## Net spin moments per atom in a set of crystals that contain oxygen

For 14 crystals that contain oxygen, the net spin moments per atom were calculated with WC using Quantum ESPRESSO, and the results are collected in the table below. Structural relaxation was carried out separately, with PBEsol, before the present calculations were run. The mean atomic mass is not a calculated result but follows directly from the chemical formula.

```
crystal,structure,net moment per atom (μB),mean atomic mass (u)
MnGa4FeO8,F-43m,0.648,36.98
FeCO3,R-3c,0.800,23.17
MnFeC2O6,R-3,0.900,23.08
Fe2RuBiO6,R3,0.100,51.77
La2AlRuO6,I4/m,0.098,50.19
MnAsO3,R3m,0.800,35.57
ScFeBiSbO6,R3,0.500,52.75
NiSb2O6,P-31m,0.222,44.25
ScFeSb2O6,R3m,0.500,44.03
Zn2CuO3,C2,0.000,40.38
MnCO3,R-3c,1.000,22.99
NiAs2O6,P-31m,0.222,33.84
Fe2SnPbO6,R3,0.000,53.36
Na4IrRuO6,C2,0.250,40.10
```

There is a general tendency for the net spin moment per atom to be smaller where the mean atomic mass is higher, although the pattern is not strict. ScFeBiSbO6 and Zn2CuO3 illustrate an exception: the mean atomic mass of ScFeBiSbO6 (52.75 u) is higher than that of Zn2CuO3 (40.38 u), but the net spin moment per atom of ScFeBiSbO6 (0.500 μB) is larger than that of Zn2CuO3 (0.000 μB). ScFeSb2O6 and NiAs2O6 also run against the tendency, in that the higher mean atomic mass belongs to ScFeSb2O6 (44.03 u, against 33.84 u for NiAs2O6), while the net spin moment per atom of ScFeSb2O6, 0.500 μB, is larger than the 0.222 μB found for NiAs2O6. ScFeBiSbO6 and Fe2SnPbO6 are practically level in mean atomic mass, with 52.75 u and 53.36 u, yet their net spin moment per atom differs clearly, being 0.500 μB for the former and 0.000 μB for the latter. Splitting the table, the 3 entries that contain carbon average 0.900 μB in net spin moment per atom, compared with 0.304 μB for the others.